# Data on defect formation energy and maximum shift of a host atom for boron interstitials

For 14 boron interstitials, the defect formation energy and maximum shift of a host atom were calculated with r2SCAN using VASP 6.6.1 and are given below.

| crystal | crystal structure | defect | defect formation energy (eV) | max. shift of a host atom (Å) |
|---|---|---|---|---|
| ZrMo2 | cubic Laves | B interstitial, cell of 25 atoms | 1.3 | 0.60 |
| Ni | fcc | B interstitial, cell of 28 atoms | 0.7 | 0.13 |
| ZrNb3B8 | P6/mmm | B interstitial, cell of 25 atoms | 6.2 | 0.27 |
| NbB2 | P6/mmm | B interstitial, cell of 25 atoms | 7.3 | 0.72 |
| AlPt | P2_13 | B interstitial, cell of 33 atoms | 2.8 | 0.31 |
| BaAl9Fe2 | P6/mmm | B interstitial, cell of 25 atoms | 1.0 | 0.45 |
| TiNbC2 | P4/mmm | B interstitial, cell of 33 atoms | 2.8 | 0.28 |
| YPtBi | half-Heusler | B interstitial, cell of 25 atoms | 3.9 | 0.07 |
| LaAgSb2 | P4/nmm | B interstitial, cell of 33 atoms | 2.8 | 0.09 |
| CoSi | P2_13 | B interstitial, cell of 33 atoms | 3.3 | 0.30 |
| SrSi2 | P4_132 | B interstitial, cell of 25 atoms | 2.1 | 0.72 |
| B5As2P3 | R3m | B interstitial, cell of 41 atoms | 5.2 | 0.78 |
| BN | wurtzite | B interstitial, cell of 49 atoms | 14.6 | 0.72 |
| B6P | R-3m | B interstitial, cell of 29 atoms | 5.7 | 0.33 |

With 0.78 Å, the B interstitial in B5As2P3 shows the largest maximum shift of a host atom. The B interstitial in YPtBi shows the smallest, with 0.07 Å. No consistent trend connects the maximum shift of a host atom with the defect formation energy here. The mean maximum shift of a host atom is 0.56 Å among the 5 crystals that contain boron and 0.33 Å among the others.

Only neutral defects are treated, with energies computed for exchange of atoms with the pure elements.